Table of calculated density and volume per atom for crystals that contain yttrium

For 11 crystals that contain yttrium, the density and volume per atom were calculated with PBEsol using VASP. The results are collected in the following table.

```
crystal     structure  density (g/cm³)  volume per atom (Å³)
NaY3TeSeS3        P-6              2.9                 37.36
Y4As2Te3        P-6m2              5.4                 30.23
Y2MgSe4        spinel              4.5                 27.43
Y4SbP3          Pm-3m              5.0                 23.73
KY2AgO4          C2/m              5.4                 14.83
Y5InN6           P2/m              6.3                 14.04
La2YTiO6         P3m1              6.2                 13.74
LuYN2          P4/mmm              8.9                 13.64
LaY2GaO6         P3m1              6.1                 13.06
YScIn2N4           Pm              6.9                 12.67
YSc3InN5         Cmmm              5.6                 12.17
```

No crystal in the table exceeds the volume per atom of NaY3TeSeS3, which is 37.36 Å³, and none falls below that of YSc3InN5, which is 12.17 Å³. Across the table, the volume per atom tends to decrease as the density increases, though not in every case. Not every pair follows the trend, however. Y5InN6 has a higher density than YSc3InN5, with 6.3 g/cm³ compared with 5.6 g/cm³, but its volume per atom of 14.04 Å³ is larger than the 12.17 Å³ of YSc3InN5. In the case of Y5InN6 and YSc3InN5, the larger volume per atom of Y5InN6 is more than compensated by its mean atomic mass of 53.62 u, compared with 40.86 u. As a result, Y5InN6 is the denser of the two. Among the crystals in the table, 4 contain nitrogen. Their mean volume per atom is 13.13 Å³, while that of the rest is 22.91 Å³.

These results do not demonstrate that all of the crystals can be made, and some exist only as hypothetical structures.